## Table of band gaps for crystals that contain tellurium

The table lists band gaps for 11 crystals that contain tellurium, calculated with PBEsol+D3(BJ) in GPAW. Before the property calculations, each structure was relaxed with PBEsol. The mean atomic mass is given by the formula rather than calculated.

\begin{tabular}{lrr}
\hline
crystal & band gap (eV) & mean atomic mass (u) \\
\hline
ZnCdTe2 (P3m1) & 0.710 & 108.2 \\
MgCdTe2 (R3m) & 1.278 & 98.0 \\
Mg2Cd4Te5Se (Cm) & 0.983 & 101.3 \\
Mg6TeSeS4 (P3m1) & 1.159 & 40.1 \\
Zn3HgTe4 (P-43m) & 0.690 & 113.4 \\
MgZnTe2 (P3m1) & 1.268 & 86.2 \\
Hg5TeSe2S2 (C222) & 0.000 & 135.3 \\
CdTe (zinc blende) & 0.671 & 120.0 \\
Hg4Te3Se (P-4m2) & 0.000 & 158.0 \\
Bi2Sb2Te3Se3 (C2/m) & 0.000 & 128.1 \\
ZnCdTeSe (R3m) & 0.648 & 96.1 \\
\hline
\end{tabular}

With almost equal mean atomic masses, 98.0 u for MgCdTe2 and 96.1 u for ZnCdTeSe, the two crystals still differ clearly in band gap: 1.278 eV against 0.648 eV. On the whole, the band gap is smaller for crystals whose mean atomic mass is higher. Not every pair fits. Although the mean atomic mass of ZnCdTe2 is higher than that of ZnCdTeSe (108.2 u, 96.1 u), its band gap, 0.710 eV, is larger than the 0.648 eV of ZnCdTeSe. Averaged over the 4 crystals that contain magnesium, the band gap is 1.172 eV, against 0.388 eV for the rest.